Results for crystals of two elements: minimum optical phonon frequency, basal-plane Drude plasma energy, Fermi velocity and product of resistivity and mean free path

Below you will find minimum optical phonon frequency, basal-plane Drude plasma energy, Fermi velocity and product of resistivity and mean free path of 12 crystals of two elements. The numbers come from PBEsol calculations run in VASP.

| crystal | structure | min. optical phonon at Γ (cm⁻¹) | basal-plane Drude plasma energy (eV) | mean Fermi velocity (×10⁵ m/s) | resistivity × mean free path (×10⁻¹⁶ Ω m²) |
|---|---|---|---|---|---|
| CuMo | P4/mmm | 166 | 8.8 | 5.670 | 6.0 |
| TaNb | P4/nmm | 103 | 8.3 | 5.240 | 4.5 |
| AlAg | I4_1/amd | 104 | 8.3 | 10.082 | 8.5 |
| NiMo | WC type | 158 | 7.3 | 4.429 | 5.6 |
| FePt | P4/mmm | 167 | 6.9 | 5.072 | 7.6 |
| Ni2Pd | P-3m1 | 100 | 6.6 | 2.570 | 4.7 |
| Li2Ag | P6/mmm | -75 | 6.4 | 7.846 | 10.1 |
| MoP | WC type | 410 | 5.3 | 6.274 | 11.0 |
| ZrGa3 | I4/mmm | 53 | 5.2 | 7.303 | 15.3 |
| TaNi3 | I4/mmm | 164 | 4.5 | 4.415 | 13.3 |
| VNi3 | I4/mmm | 214 | 3.9 | 2.744 | 11.6 |
| LiAu | NiAs type | 82 | 3.7 | 8.203 | 15.4 |

The highest basal-plane Drude plasma energy in the table belongs to CuMo, at 8.8 eV, and the lowest to LiAu, at 3.7 eV. Sorting by basal-plane Drude plasma energy mostly sorts by product of resistivity and mean free path in reverse: crystals with a higher basal-plane Drude plasma energy generally show a smaller product of resistivity and mean free path. AlAg and Ni2Pd are a case where it does not hold. AlAg has 8.3 eV for basal-plane Drude plasma energy and Ni2Pd has 6.6 eV, yet the product of resistivity and mean free path of AlAg is larger, at 8.5 ×10⁻¹⁶ Ω m² against 4.7 ×10⁻¹⁶ Ω m². The phonon table follows the usual convention of writing imaginary frequencies as negative numbers. Any such entry means this form of the structure is not stable.